### Crystals of space group Cmcm that contain hydrogen and their density and formation energy

Calculations with PBEsol in VASP 6.6.1 gave the density and formation energy of 12 crystals of space group Cmcm that contain hydrogen. The table shows the results. The mean atomic mass comes from the chemical formula, not from the calculations.

```
crystal  density (g/cm³)  mean atomic mass (u)  formation energy (eV/atom)
SnH4                 4.0                 24.55                        0.16
FeHS2                3.8                 30.24                       -0.30
MgHfH3               6.8                 41.16                       -0.24
KH2ClO               1.7                 18.51                       -1.45
LiH2BrO              2.8                 20.97                       -1.37
MgZrH3               3.8                 23.71                       -0.31
FeHO2                4.5                 22.21                       -1.14
FeHSe2               5.6                 53.70                       -0.10
NaBH4                1.1                  6.31                       -0.31
CoHO2                5.1                 22.98                       -1.13
CrHSe2               4.8                 52.74                       -0.26
PbH4                 6.1                 42.25                        0.15
```

In most cases, a higher mean atomic mass comes with a higher formation energy. An exception is CrHSe2. Its mean atomic mass of 52.74 u is higher than the 24.55 u of SnH4. Its formation energy of -0.26 eV/atom is lower than the 0.16 eV/atom of SnH4. A mean formation energy of -1.27 eV/atom holds for the 4 crystals that contain oxygen. The other crystals have a mean formation energy of -0.15 eV/atom.